A table of density and mean nearest-neighbour distance for crystals of two elements

For 9 crystals of two elements we calculated the density and mean nearest-neighbour distance with PET-OMAD-S, using UPET, and the results are collected in the table below. The mean atomic mass listed in the table is taken from the formula rather than from the calculations.

| crystal | structure | mean atomic mass (u) | density (g/cm³) | mean nearest-neighbour distance (Å) |
|---|---|---|---|---|
| BaTe3 | P-42_1m | 130.03 | 6.5 | 3.158 |
| Al2Ga | C2/c | 41.23 | 4.2 | 2.832 |
| TaAl4 | C2/m | 57.78 | 5.8 | 2.794 |
| Al5W | P6_322 | 53.12 | 5.8 | 2.740 |
| Ag2Pt | antifluorite | 136.94 | 11.6 | 2.671 |
| Ru3Re | P6_3/mmc | 122.35 | 14.9 | 2.648 |
| Cu3Ag | I4/mmm | 74.63 | 9.8 | 2.617 |
| Ta2Ni | antifluorite | 140.20 | 13.7 | 2.551 |
| LiBr | zinc blende | 43.42 | 2.9 | 2.514 |

The mean nearest-neighbour distance is largest for BaTe3 (3.158 Å) and smallest for LiBr (2.514 Å). Sorting the crystals by mean nearest-neighbour distance gives no clear ordering of the density.